**Results for crystals with the antifluorite structure: density, lattice parameter a and band gap**

The table lists the density, lattice parameter a and band gap of 10 crystals with the antifluorite structure, calculated with PBE+D4 in CP2K. Mean atomic masses are given by the formula of each crystal and are not calculated results.

```
crystal,density (g/cm³),a (Å),band gap (eV),mean atomic mass (u)
Li2O,2.05,4.595,5.03,10
Li2S,1.70,5.637,3.37,15
Li2Se,2.94,5.940,2.94,31
Li2Te,3.54,6.428,2.42,47
Cu2O,7.01,5.138,0.00,48
Cu2S,6.35,5.502,0.00,53
K2Te,2.48,8.194,2.13,69
Cu2Se,7.18,5.756,0.00,69
Cu2Te,7.39,6.118,0.00,85
Ga2Au,9.84,6.100,0.00,112
```

A higher density is, for the most part, accompanied by a smaller band gap. Li2O and Li2S depart from this pattern. The density is higher for Li2O (2.05 g/cm³) than for Li2S (1.70 g/cm³), yet the band gap of Li2O, at 5.03 eV, is larger than the 3.37 eV found for Li2S.